Elastic constant C11, elastic constant C12 and maximum zone-centre phonon frequency without LO shift of crystals of two elements

For 7 crystals of two elements, the elastic constant C11, elastic constant C12 and maximum zone-centre phonon frequency without LO shift were calculated with r2SCAN+D3(BJ)-ATM in the unnamed plane-wave code, and the results are collected below.

| crystal | structure | C11 (GPa) | C12 (GPa) | max. phonon at Γ, no LO shift (cm⁻¹) |
|---|---|---|---|---|
| MgCl2 | R-3m | 76.3 | 19.0 | 350.90 |
| CdCl2 | R-3m | 58.4 | 22.2 | 230.11 |
| InSe | R3m | 70.2 | 22.6 | 227.66 |
| ZnCl2 | R-3m | 82.9 | 32.9 | 261.64 |
| AlAs | wurtzite | 142.5 | 53.0 | 368.55 |
| SnO | P4/nmm | 107.5 | 94.7 | 477.31 |
| GeO2 | rutile | 333.4 | 192.7 | 861.26 |

The highest maximum zone-centre phonon frequency without LO shift belongs to GeO2 (861.26 cm⁻¹) and the lowest to InSe (227.66 cm⁻¹). Crystals with a higher maximum zone-centre phonon frequency without LO shift tend to have a higher elastic constant C11 as well. Not every pair fits, however. Compared with ZnCl2, MgCl2 has the higher maximum zone-centre phonon frequency without LO shift, 350.90 cm⁻¹ against 261.64 cm⁻¹, and still its elastic constant C11 of 76.3 GPa is lower than the 82.9 GPa of ZnCl2. The 3 crystals that contain chlorine have a mean maximum zone-centre phonon frequency without LO shift of 280.88 cm⁻¹, against 483.69 cm⁻¹ for the others.